### Crystals of the NiAs type that contain sulfur and their mean nearest-neighbour distance and lattice parameter c

We calculated the mean nearest-neighbour distance and lattice parameter c of 9 crystals of the NiAs type that contain sulfur with PET-MAD-S 1.6, using UPET. The results are given in the table.

```
crystal  mean nearest-neighbour distance (Å)  c (Å)
NiS                                     2.36  5.289
TiS                                     2.48  6.402
NbS                                     2.53  6.682
PdS                                     2.54  5.790
ZnS                                     2.54  5.916
LuS                                     2.72  6.814
GeS                                     2.72  6.593
CdS                                     2.74  6.482
SnS                                     2.93  7.112
```

SnS has the largest lattice parameter c, at 7.112 Å, and NiS the smallest, at 5.289 Å. Crystals with a larger lattice parameter c mostly have a larger mean nearest-neighbour distance as well. The tendency does not hold for TiS and PdS. Although the lattice parameter c of TiS is larger (6.402 Å against 5.790 Å), its mean nearest-neighbour distance is smaller (2.48 Å against 2.54 Å).